Table 1 lists the Young's modulus, bulk modulus and minimum optical phonon frequency of 12 crystals of four elements. I calculated all values with PET-OMAD-S in UPET 0.3.1.

```json
[
  {"crystal": "SiGe4SnN8", "structure": "C2/m", "Young's modulus (GPa)": 398.22, "bulk modulus (GPa)": 224, "min. optical phonon at Γ (cm⁻¹)": 125},
  {"crystal": "ScAl2InN4", "structure": "P2/m", "Young's modulus (GPa)": 346.52, "bulk modulus (GPa)": 219, "min. optical phonon at Γ (cm⁻¹)": 150},
  {"crystal": "TiWAsP", "structure": "Imm2", "Young's modulus (GPa)": 260.60, "bulk modulus (GPa)": 179, "min. optical phonon at Γ (cm⁻¹)": 151},
  {"crystal": "Zn2WGeO6", "structure": "R3", "Young's modulus (GPa)": 113.32, "bulk modulus (GPa)": 106, "min. optical phonon at Γ (cm⁻¹)": 64},
  {"crystal": "Si4Ge3SnC2", "structure": "Cm", "Young's modulus (GPa)": 152.45, "bulk modulus (GPa)": 101, "min. optical phonon at Γ (cm⁻¹)": 87},
  {"crystal": "Al4Ga2As3N3", "structure": "P3m1", "Young's modulus (GPa)": 78.90, "bulk modulus (GPa)": 97, "min. optical phonon at Γ (cm⁻¹)": 33},
  {"crystal": "Al4SbAs2N", "structure": "Pmm2", "Young's modulus (GPa)": 83.25, "bulk modulus (GPa)": 79, "min. optical phonon at Γ (cm⁻¹)": 54},
  {"crystal": "Ga6SbAsP4", "structure": "C222", "Young's modulus (GPa)": 101.55, "bulk modulus (GPa)": 71, "min. optical phonon at Γ (cm⁻¹)": 70},
  {"crystal": "In3BAs2P2", "structure": "R3m", "Young's modulus (GPa)": 73.49, "bulk modulus (GPa)": 68, "min. optical phonon at Γ (cm⁻¹)": 33},
  {"crystal": "AlIn2Sb2N", "structure": "I-4m2", "Young's modulus (GPa)": 62.34, "bulk modulus (GPa)": 64, "min. optical phonon at Γ (cm⁻¹)": 44},
  {"crystal": "NaLaZn2Ag2", "structure": "Cm", "Young's modulus (GPa)": 44.24, "bulk modulus (GPa)": 53, "min. optical phonon at Γ (cm⁻¹)": 65},
  {"crystal": "Cd4TeSe2S", "structure": "P3m1", "Young's modulus (GPa)": 40.87, "bulk modulus (GPa)": 49, "min. optical phonon at Γ (cm⁻¹)": 26}
]
```

- The calculated bulk modulus is lowest for Cd4TeSe2S, with 49 GPa, and highest for SiGe4SnN8, with 224 GPa.
- On the whole, the Young's modulus rises with the bulk modulus: where the bulk modulus is higher, the Young's modulus is mostly higher too.
- This does not hold for Al4Ga2As3N3 and Ga6SbAsP4. Although Al4Ga2As3N3 has the higher bulk modulus (97 GPa against 71 GPa), its Young's modulus (78.90 GPa) is lower than that of Ga6SbAsP4 (101.55 GPa).